For 15 crystals of space group P4/mmm, mean nearest-neighbour distance and density were calculated with r2SCAN using the unnamed plane-wave code. The results are given below. The mean atomic mass is not a calculated result. It follows directly from the chemical formula.

| crystal | mean atomic mass (u) | mean nearest-neighbour distance (Å) | density (g/cm³) |
|---|---|---|---|
| FePt3 | 160 | 2.74 | 18.17 |
| AuPd | 152 | 2.77 | 15.47 |
| SnPbTe2 | 145 | 3.23 | 7.17 |
| TaRh | 142 | 2.78 | 15.09 |
| Pb2SeS | 131 | 3.04 | 7.76 |
| Lu2SeS | 115 | 2.74 | 9.26 |
| FePd3 | 94 | 2.72 | 10.82 |
| Al2SbAs | 63 | 2.76 | 4.96 |
| CaCdO2 | 46 | 2.37 | 5.74 |
| SrSc2HfO6 | 45 | 2.13 | 5.99 |
| Ti2AlAuO6 | 42 | 2.02 | 6.28 |
| SrSc2ZrO6 | 36 | 2.13 | 4.81 |
| CaCuO2 | 34 | 2.06 | 4.84 |
| SrSc2TiO6 | 32 | 2.12 | 4.27 |
| TiCrN2 | 32 | 2.09 | 5.76 |

In general, where the mean atomic mass is higher, the mean nearest-neighbour distance is larger too. Compare FePt3 (mean atomic mass 160 u, mean nearest-neighbour distance 2.74 Å) with Pb2SeS (mean atomic mass 131 u, mean nearest-neighbour distance 3.04 Å). Here the crystal with the higher mean atomic mass has the smaller mean nearest-neighbour distance. The largest value of mean nearest-neighbour distance is found for SnPbTe2, the smallest for Ti2AlAuO6. The two values are 3.23 Å and 2.02 Å.